We run HSE06 calculations in VASP on 6 crystals of space group Pm and collect their net spin moments per atom in the table below. The geometry comes from another method: we relax each crystal structure with PBEsol before computing anything else. The mean atomic mass in the table doesn't come from the calculations. We get it straight from the formula.

| crystal | mean atomic mass (u) | net moment per atom (μB) |
|---|---|---|
| MgMnCd2S4 | 54 | 0.6 |
| MnCdCu4Si2Se8 | 69 | 0.3 |
| Na6Mn2AsPC2O14 | 23 | 0.4 |
| TiNbV2O8 | 31 | 0.2 |
| HfTiV2O8 | 38 | 0.2 |
| HfV3O8 | 38 | 0.2 |

Knowing the mean atomic mass of a crystal here tells us little about its net spin moment per atom.

Whether all of these crystals can be made is something these calculations do not show. A few exist only on paper.